# Point defects in crystals that contain sulfur compared by distance to the site's neighbours and gap between filled and empty levels

The table lists the distance to the site's neighbours and gap between filled and empty levels of 10 point defects in crystals that contain sulfur, calculated with HSE06 in the unnamed code.

```
crystal	crystal structure	defect	mean distance to neighbours (Å)	gap between filled and empty levels (eV)
CuInS2	I-42d	25% Cd	2.55	0.0
In2S3	R-3c	Si-doped, cell of 30 atoms	2.41	0.0
PtS	P4_2/mmc	Li-doped, cell of 32 atoms	2.38	0.0
Zn5Be2Se3S4	R3m	I-doped, cell of 42 atoms	2.78	0.0
CuSbS2	Pnma	6.25% I	2.64	0.0
ZnAg2SnS4	I-42m	Pb-doped, cell of 32 atoms	2.51	1.0
CdS	zinc blende	Ca-doped, cell of 32 atoms	2.69	2.2
ZnS	wurtzite	5.56% Te	2.57	3.0
AlAg2BS4	I-4	Ga-doped, cell of 40 atoms	2.26	3.1
Mg2AlAgS4	I-42m	Ca-doped, cell of 64 atoms	2.67	3.5
```

CuInS2 with 25% Cd and ZnS with 5.56% Te have nearly the same distance to the site's neighbours (2.55 Å and 2.57 Å) but clearly different gaps between filled and empty levels (0.0 eV and 3.0 eV). Across these crystals, the gap between filled and empty levels varies without a clear dependence on the distance to the site's neighbours.